For 10 crystals that contain tellurium, the volume per atom and density of states near the Fermi level were calculated with LDA using CP2K 2026.2. The results are given in the table.

```
crystal,volume per atom (Å³),DOS within 0.2 eV of the Fermi level (states/eV per atom)
InTe (rock salt),28.661,0.45
CrTe2 (P-3m1),24.249,0.50
Cr2Te3 (R-3),22.785,0.33
HgTe (P6_3/mmc),32.749,0.52
SiTe3S (Cm),26.615,0.31
BiTe (rock salt),32.381,0.75
ScTe (rock salt),23.828,0.69
Ga2Te2Se (R-3m),23.864,0.42
MgTe2 (R-3m),32.314,0.19
SnTeSe (P3m1),26.506,0.48
```

The volume per atom and the density of states near the Fermi level show no systematic relation here.